Using SIESTA with WC, the minimum direct gap and volume per atom were calculated for 14 crystals that contain germanium, and the table below presents them side by side. The mean atomic mass given in the table is not a result of the calculations but follows directly from the chemical formula.

| crystal | mean atomic mass (u) | minimum direct gap (eV) | volume per atom (Å³) |
|---|---|---|---|
| Cs2GeSnI6 (P4/m) | 121.9 | 0.24 | 43.09 |
| Ge3Te2S (P-3m1) | 84.2 | 0.21 | 24.07 |
| Hf5GeN8 (F-43m) | 76.9 | 0.62 | 12.60 |
| GeSe2 (P3_121) | 76.9 | 0.92 | 26.67 |
| Hf3Ge3N8 (Pm) | 61.8 | 1.31 | 14.34 |
| Zr2HfGeS8 (C222) | 57.5 | 0.29 | 23.44 |
| Ge3Se2O4 (C2) | 48.9 | 1.02 | 19.33 |
| Hf2SiGeO8 (I-4) | 48.8 | 4.43 | 9.98 |
| GeS2 (P3_121) | 45.6 | 1.59 | 22.73 |
| La2SiGeO7 (Cm) | 44.6 | 4.25 | 15.08 |
| ZrGeO4 (Cmmm) | 38.0 | 1.16 | 11.24 |
| GeO2 (P6_322) | 34.9 | 3.21 | 17.30 |
| Ge2SiN4 (R3m) | 32.8 | 1.74 | 9.62 |
| Si3GeO8 (Immm) | 23.7 | 3.38 | 8.34 |

The two ends of the table in volume per atom are Cs2GeSnI6, with 43.09 Å³, and Si3GeO8, with 8.34 Å³, the former having the largest volume per atom and the latter the smallest volume per atom. On the whole, the volume per atom and the mean atomic mass rise together: where the volume per atom is larger, the mean atomic mass is mostly higher too, with some exceptions. GeS2 and Hf5GeN8 run against this tendency. GeS2 has the larger volume per atom (22.73 Å³ against 12.60 Å³), while its mean atomic mass of 45.6 u is lower than the 76.9 u of Hf5GeN8. A mean volume per atom of 10.75 Å³ is found for the 4 crystals that contain silicon, against 21.48 Å³ for all the rest.